### Table of Young's modulus, volume per atom, formation energy and bulk modulus for crystals that contain sulfur

The table lists the Young's modulus, volume per atom, formation energy and bulk modulus of 8 crystals that contain sulfur, calculated with SevenNet-l3i5 in SevenNet.

| crystal | structure | Young's modulus (GPa) | volume per atom (Å³) | formation energy (eV/atom) | bulk modulus (GPa) |
|---|---|---|---|---|---|
| Fe2TeS3 | Pm | 138 | 15.5 | -0.37 | 114.9 |
| Zr2Hf2TiS10 | R-3m | 115 | 18.8 | -1.26 | 102.9 |
| Sn3PbSeS3 | Imma | 59 | 26.2 | -0.44 | 52.9 |
| GaTlCu2S4 | I-4 | 58 | 21.0 | -0.41 | 67.1 |
| Mg2Zn2Cd2S5O | Cm | 54 | 21.1 | -1.03 | 61.1 |
| HfSn3Se2S6 | C2 | 46 | 25.1 | -0.64 | 33.0 |
| Hg4SeS3 | C2/m | 41 | 22.5 | 0.01 | 65.1 |
| MnCd4S5 | P3m1 | 39 | 25.4 | -0.63 | 55.0 |

No crystal in the table has a formation energy above that of Hg4SeS3, which is 0.01 eV/atom, and none has one below that of Zr2Hf2TiS10, which is -1.26 eV/atom. In this table, the formation energy and the bulk modulus show no clear relation to each other.

The calculations say nothing about whether all of these crystals can be made. Some of them have so far only been described on paper.